### Crystals that contain palladium: density, elastic constant C13 and elastic constant C44

Below, the table shows the density, elastic constant C13 and elastic constant C44 of 12 crystals that contain palladium, as we calculate them with EAM in LAMMPS 22 Jul 2025. We obtain the mean atomic mass from the formula, not from the calculations.

| crystal | density (g/cm³) | C13 (GPa) | C44 (GPa) | mean atomic mass (u) |
|---|---|---|---|---|
| Co3PdPt3 (R3) | 15.61 | 181 | 58 | 124 |
| Fe2PdPt (I4/mmm) | 13.21 | 179 | 92 | 103 |
| Fe2Co2NiPd (P4/mmm) | 9.18 | 158 | 109 | 66 |
| CoNi4Pd8Pt3 (R3m) | 13.01 | 149 | 51 | 108 |
| CoNi2Pd (I4/mmm) | 9.70 | 140 | 87 | 71 |
| Au3Pd (P-6m2) | 17.57 | 134 | 25 | 174 |
| Ni2Pd (I4/mmm) | 10.01 | 133 | 82 | 75 |
| Fe4Pd (R-3m) | 8.99 | 112 | 61 | 66 |
| CoNiPd2 (P-6m2) | 10.37 | 107 | 39 | 83 |
| Co3Ni3Pd (R3) | 9.34 | 107 | 52 | 66 |
| FePd (NiAs type) | 10.12 | 102 | 36 | 81 |
| CoPd6Pt (R-3m) | 12.63 | 99 | 12 | 112 |

The elastic constant C13 ranges from 99 GPa for CoPd6Pt up to 181 GPa for Co3PdPt3. Crystals with a higher elastic constant C13 tend to have a higher elastic constant C44 as well. The trend breaks for Au3Pd and Co3Ni3Pd. Although the elastic constant C13 of Au3Pd is higher (134 GPa, compared with 107 GPa for Co3Ni3Pd), the elastic constant C44 of Au3Pd is lower (25 GPa, compared with 52 GPa).